We calculated the minimum direct gaps of 6 crystals of space group R-3 with evGW0@r2SCAN, using VASP, and list them in the following table. All calculations used structures relaxed beforehand with HSE06+D3. Mean atomic masses follow directly from the formulas and are not calculation results.

| crystal | mean atomic mass (u) | minimum direct gap (eV) |
|---|---|---|
| SnI3 | 125 | 3.989 |
| GeI3 | 113 | 4.340 |
| SiI3 | 102 | 5.471 |
| GeBr3 | 78 | 5.790 |
| AsCl3 | 45 | 7.087 |
| GeCl3 | 45 | 7.128 |

The minimum direct gap is usually smaller where the mean atomic mass is higher. The largest minimum direct gap in the table belongs to GeCl3 (7.128 eV), the smallest minimum direct gap to SnI3 (3.989 eV).